Using r2SCAN in VASP, we computed the band gap and effective electron mass of 8 crystals of 5 elements. The table summarizes these results. We used structures relaxed previously with PBEsol. The mean atomic mass follows from the composition. It is not an output of the calculations.

| crystal | mean atomic mass (u) | band gap (eV) | electron mass (mₑ) |
|---|---|---|---|
| Li2SeC2SN2 (Pm) | 22.1 | 4.479 | 1.4 |
| K2Li8NbSbO10 (P1) | 23.1 | 4.270 | 1.1 |
| ZrSiGeSnO8 (P1) | 36.6 | 3.850 | 0.8 |
| Mg2ZnCdSO3 (Pm) | 38.3 | 1.225 | 0.3 |
| CaZrTiPbO6 (P4mm) | 48.2 | 2.374 | 0.8 |
| BaMgZrHfO6 (Pmmm) | 52.7 | 2.705 | 0.4 |
| LiZnPTe2Se2 (C2) | 73.8 | 1.140 | 0.7 |
| Ga2Tl2TeSeS2 (Pma2) | 102.4 | 0.662 | 0.4 |

In most cases, the crystals with a larger effective electron mass also have a larger band gap. Compare LiZnPTe2Se2 with BaMgZrHfO6. The effective electron mass is larger for LiZnPTe2Se2 (0.7 mₑ against 0.4 mₑ). The band gap is smaller for LiZnPTe2Se2 (1.140 eV against 2.705 eV).

The effective electron mass spans from 0.3 mₑ for Mg2ZnCdSO3 to 1.4 mₑ for Li2SeC2SN2. The mean effective electron mass is 1.1 mₑ over the 3 crystals that contain lithium. It is 0.5 mₑ over the remaining crystals.